Calculations with CHGNet 0.3.0 in the chgnet package supplied the density and volume per atom shown here for 14 crystals of space group Immm. Values of mean atomic mass follow from the formula alone.

```json
[
  {"crystal": "V3SnO8", "density (g/cm³)": 5.084, "volume per atom (Å³)": 10.875, "mean atomic mass (u)": 33},
  {"crystal": "Li2PdO2", "density (g/cm³)": 4.694, "volume per atom (Å³)": 10.776, "mean atomic mass (u)": 30},
  {"crystal": "AlNiF5", "density (g/cm³)": 3.655, "volume per atom (Å³)": 11.725, "mean atomic mass (u)": 26},
  {"crystal": "Rb2PtS2", "density (g/cm³)": 5.178, "volume per atom (Å³)": 27.588, "mean atomic mass (u)": 86},
  {"crystal": "Ca2Ni3O5", "density (g/cm³)": 4.782, "volume per atom (Å³)": 11.675, "mean atomic mass (u)": 34},
  {"crystal": "Hf2Ti3N5", "density (g/cm³)": 9.021, "volume per atom (Å³)": 10.503, "mean atomic mass (u)": 57},
  {"crystal": "Hf3TiO8", "density (g/cm³)": 8.062, "volume per atom (Å³)": 12.209, "mean atomic mass (u)": 59},
  {"crystal": "Ce2ZrO6", "density (g/cm³)": 6.718, "volume per atom (Å³)": 12.838, "mean atomic mass (u)": 52},
  {"crystal": "Sr2CdPt2", "density (g/cm³)": 8.866, "volume per atom (Å³)": 25.390, "mean atomic mass (u)": 136},
  {"crystal": "WMo3Si8", "density (g/cm³)": 7.074, "volume per atom (Å³)": 13.621, "mean atomic mass (u)": 58},
  {"crystal": "Y2TaN3O", "density (g/cm³)": 7.262, "volume per atom (Å³)": 13.615, "mean atomic mass (u)": 60},
  {"crystal": "Co2NiSi6", "density (g/cm³)": 4.926, "volume per atom (Å³)": 12.925, "mean atomic mass (u)": 38},
  {"crystal": "Sc2AlN3", "density (g/cm³)": 4.187, "volume per atom (Å³)": 10.504, "mean atomic mass (u)": 26},
  {"crystal": "NbPS", "density (g/cm³)": 5.228, "volume per atom (Å³)": 16.509, "mean atomic mass (u)": 52}
]
```

At 9.021 g/cm³, the density of Hf2Ti3N5 is the highest listed. AlNiF5 sits at the other end with 3.655 g/cm³. In general, a higher mean atomic mass goes with a higher density in this table. Rb2PtS2 and Hf2Ti3N5 run against this tendency: Rb2PtS2 has the higher mean atomic mass of the two (86 u against 57 u), yet its density is lower (5.178 g/cm³ against 9.021 g/cm³). Despite heavier atoms, Rb2PtS2 is less dense than Hf2Ti3N5. Its volume per atom is 27.588 Å³, against 10.503 Å³. Since density is mean atomic mass divided by volume per atom, this accounts for the difference.